## Lattice parameter c and mean nearest-neighbour distance calculated for crystals of space group Pmmn that contain nitrogen

Unnamed-code calculations at the r2SCAN level were carried out for 11 crystals of space group Pmmn that contain nitrogen, and the resulting lattice parameter c and mean nearest-neighbour distance are tabulated below.

```
crystal  c (Å)  mean nearest-neighbour distance (Å)
YScN2    6.655                               2.3003
Zr2CN    6.592                               2.3044
Hf2CN    6.502                               2.2687
ScInN2   6.435                               2.2520
ScZrN2   6.420                               2.2612
Nb2CN    6.337                               2.1868
ScGaN2   6.067                               2.1308
Ti2CN    6.067                               2.1240
ScAlN2   6.010                               2.0745
ZrHfN2   5.485                               2.2670
HfVN2    5.090                               2.1366
```

Where the mean nearest-neighbour distance is larger, the lattice parameter c is, as a rule, larger too. An exception is formed by ZrHfN2 and Nb2CN: the mean nearest-neighbour distance of ZrHfN2 (2.2670 Å) is larger than that of Nb2CN (2.1868 Å), yet its lattice parameter c (5.485 Å) is smaller than that of Nb2CN (6.337 Å). Along ScAlN2 6.010 Å, ScGaN2 6.067 Å, ScInN2 6.435 Å, where only one element changes down a group of the periodic table, the lattice parameter c increases steadily.